None of the values in this table are measured. The minimum direct gaps of these 6 crystals that contain tantalum come from PBEsol+U calculations carried out in SIESTA 5.4.2. The structures used here had already been relaxed with another method, LDA. One column is not a result of the calculations at all: the mean atomic mass is given by the formula.

| crystal | structure | minimum direct gap (eV) | mean atomic mass (u) |
|---|---|---|---|
| TaVO5 | Pm | 1.47 | 44.6 |
| TaSbO5 | Pm | 1.86 | 54.7 |
| TaNbO5 | Pm | 2.40 | 50.6 |
| Li2TaVO6 | R3 | 2.62 | 34.2 |
| Li2TaSbO6 | R3 | 3.50 | 41.3 |
| Li2TaNbO6 | R3 | 3.51 | 38.4 |

The minimum direct gap runs from 1.47 eV for TaVO5 up to 3.51 eV for Li2TaNbO6. A higher mean atomic mass usually goes with a smaller minimum direct gap in this table. This is a tendency, and it has exceptions. The tendency does not hold everywhere. Take TaSbO5 and TaVO5: TaSbO5 has the higher mean atomic mass, 54.7 u against 44.6 u, but its minimum direct gap of 1.86 eV is larger than the 1.47 eV of TaVO5. Averaged over the 3 crystals that contain lithium, the minimum direct gap is 3.21 eV, compared with 1.91 eV for the remaining ones.